## Results for crystals of space group P6_3/mmc that contain oxygen: band gaps

Using VASP at the G0W0@PBE level, we calculated the band gaps of 11 crystals of space group P6_3/mmc that contain oxygen. The results are tabulated below. These calculations start from structures that had already been relaxed with PBE. The mean atomic mass column is taken from the formula rather than from the calculations.

```
crystal  mean atomic mass (u)  band gap (eV)
GaAgO2                  52.40          1.656
AlAgO2                  41.71          2.593
YAlO3                   32.78          5.397
SiO2                    20.03          8.502
InCuO2                  52.59          1.312
NaNbO2                  36.97          2.212
CuScO2                  35.12          3.527
YCuO2                   46.11          3.745
LiNbO2                  32.96          2.357
InAgO2                  63.67          1.327
LiO                     11.47          5.053
```

The mean atomic mass and the band gap broadly move in opposite directions: crystals with a higher mean atomic mass mostly show a smaller band gap. Compare YCuO2 with LiNbO2: the former has the higher mean atomic mass, at 46.11 u against 32.96 u, but its band gap of 3.745 eV is larger than the 2.357 eV of LiNbO2. YAlO3 and LiNbO2 have almost the same mean atomic mass (32.78 u and 32.96 u) but clearly different values of band gap (5.397 eV and 2.357 eV). Averaged over the 3 crystals that contain silver, the band gap is 1.859 eV. The remaining crystals average 4.013 eV. Of the crystals listed, SiO2 has the largest band gap (8.502 eV) and InCuO2 the smallest (1.312 eV).